# Table of density of states near the Fermi level, degree of spin polarisation near the Fermi level and net spin moment per atom for crystals of space group R-3m

All 12 crystals of space group R-3m in the table were calculated in VASP 6.6.1 with PBE, and the density of states near the Fermi level, degree of spin polarisation near the Fermi level and net spin moment per atom given are the resulting values. Before these calculations, all structures had been relaxed using PBEsol.

| crystal | DOS within 0.2 eV of the Fermi level (states/eV per atom) | degree of spin polarisation (%) | net moment per atom (μB) |
|---|---|---|---|
| CoNiW4 | 1.05 | 5.2 | 0.17 |
| LiNiO2 | 0.59 | 100.0 | 0.25 |
| HfVS4 | 0.45 | 65.3 | 0.29 |
| Al2Co3Cu3 | 0.78 | 41.6 | 0.37 |
| TaCrC2 | 0.49 | 30.0 | 0.43 |
| MnIn2FeCu4 | 0.59 | 49.3 | 0.82 |
| Co2Ni2Cu | 1.10 | 70.7 | 0.88 |
| MgFeO2 | 0.43 | 100.0 | 1.00 |
| Mn2Co3S2 | 0.80 | 58.7 | 1.04 |
| Mn2GaCo4Pb | 0.46 | 67.4 | 1.15 |
| Fe2Ni2Pt | 0.83 | 58.2 | 1.39 |
| Fe3Ni2 | 1.09 | 65.9 | 1.83 |

The table shows no clear relationship between the degree of spin polarisation near the Fermi level and the density of states near the Fermi level. Co2Ni2Cu has the highest density of states near the Fermi level in the table, at 1.10 states/eV per atom, while MgFeO2 has the lowest density of states near the Fermi level, at 0.43 states/eV per atom.